The entries of the following table give the density, band gap and lattice parameter c of 8 crystals of space group P2_1/c, as computed with PBE+D3(BJ) in CP2K.

| crystal | density (g/cm³) | band gap (eV) | c (Å) |
|---|---|---|---|
| AgF2 | 5.276 | 0.00 | 5.90 |
| P2Te3 | 5.148 | 0.00 | 6.85 |
| K2Cd2O3 | 4.490 | 0.67 | 6.85 |
| K2Zn2O3 | 4.021 | 1.49 | 6.37 |
| P2Se3 | 4.011 | 0.57 | 8.10 |
| Ca2GeO4 | 3.567 | 3.91 | 9.27 |
| Ca2SiO4 | 3.013 | 4.80 | 9.14 |
| P2S3 | 2.414 | 1.38 | 8.06 |

The band gap and the density broadly move in opposite directions. Where the band gap is larger, the density is usually lower. The trend does not hold for every pair. For Ca2GeO4 the band gap is 3.91 eV, larger than the 1.38 eV of P2S3, but the density of Ca2GeO4 is 3.567 g/cm³, which is higher than the 2.414 g/cm³ found for P2S3.